Calculated maximum atomic spin moment, density of states near the Fermi level and work function for films that contain nickel

Below are maximum atomic spin moment, density of states near the Fermi level and work function of 14 films that contain nickel. All values were calculated with WC using SIESTA. All geometries come from a prior relaxation with PBEsol.

| crystal | crystal structure | film | max. spin moment of an atom (μB) | DOS within 0.2 eV of the Fermi level (states/eV per atom) | work function (eV) |
|---|---|---|---|---|---|
| MnNi(110) | CsCl type | 12.2 Å | 3.761 | 0.61 | 4.50 |
| MnNi3(111) | – | 8 Å, Ni at the surface | 3.685 | 1.13 | 4.80 |
| FeNi2(110) | I4/mmm | 5.2 Å | 3.102 | 1.18 | 4.62 |
| Fe2Ni3Pt(110) | P4/mmm | 7.3 Å | 3.071 | 1.09 | 4.54 |
| Fe2NiPt(110) | Pmmm | 6.4 Å | 2.988 | 0.87 | 5.01 |
| Fe2CoNi(110) | P4/mmm | 4.1 Å | 2.985 | 0.73 | 4.72 |
| Fe3NiP2(100) | Pmn2_1 | 3.5 Å | 2.302 | 0.86 | 4.42 |
| CoNiPd2(110) | Pmm2 | 8.5 Å | 2.042 | 1.19 | 5.00 |
| CoNi(110) | P4/mmm | 6.9 Å | 1.873 | 1.29 | 4.57 |
| CoNi2Cu(110) | Pmm2 | 4.0 Å | 1.807 | 1.22 | 5.08 |
| NiPt2(0001) | CdI2 type | 19.4 Å | 0.918 | 1.50 | 5.47 |
| NiPd(001) | C2/m | 17.3 Å | 0.840 | 1.52 | 4.90 |
| NiPt(110) | P4/mmm | 3.8 Å | 0.840 | 1.55 | 5.42 |
| Ni3Pd(110) | Pmmm | 4.1 Å | 0.779 | 1.92 | 5.01 |

The work function is largest for NiPt2(0001) at 5.47 eV and smallest for Fe3NiP2(100) at 4.42 eV. Where the density of states near the Fermi level is higher, the work function is usually larger too.

Counterexample: CoNi(110), density of states near the Fermi level 1.29 states/eV per atom, work function 4.57 eV, against Fe2NiPt(110), density of states near the Fermi level 0.87 states/eV per atom, work function 5.01 eV. The density of states near the Fermi level is higher for CoNi(110), the work function smaller. 4 entries contain platinum. Their work function averages 5.11 eV, compared with 4.76 eV for the others.